Calculated minimum direct gap and effective hole mass for crystals that contain yttrium

For 10 crystals that contain yttrium the table gives minimum direct gap and effective hole mass. The numbers were calculated with SCAN, run in VASP 6.6.1. The atoms sit where a prior PBE relaxation put them.

| crystal | minimum direct gap (eV) | hole mass (mₑ) |
|---|---|---|
| YSc2N3 (Immm) | 0.97 | 0.366 |
| YSc2N3 (P-3m1) | 1.14 | 0.359 |
| Y2Sc3GaN6 (Cm) | 1.24 | 0.548 |
| Y3Sc3AlN7 (R3m) | 1.42 | 0.400 |
| YScAlN3 (C2/m) | 1.57 | 0.423 |
| YNbO4 (P-4m2) | 2.45 | 1.451 |
| LaLu2YO6 (Pm) | 3.99 | 1.157 |
| LaYAl2O6 (P-3m1) | 4.18 | 1.754 |
| LuYAl2O6 (R32) | 5.93 | 0.907 |
| LuYAl2O6 (R3) | 5.96 | 0.951 |

LaYAl2O6 has the largest effective hole mass in the table, 1.754 mₑ, while YSc2N3 (P-3m1) has the smallest, 0.359 mₑ. Crystals with a larger minimum direct gap tend to have a larger effective hole mass as well, though not in every case. Compare LuYAl2O6 (R32) and YNbO4. The minimum direct gap of LuYAl2O6 (R32) is larger (5.93 eV against 2.45 eV), but its effective hole mass is smaller (0.907 mₑ against 1.451 mₑ). The mean effective hole mass is 1.244 mₑ for the 5 crystals that contain oxygen and 0.419 mₑ for all the others.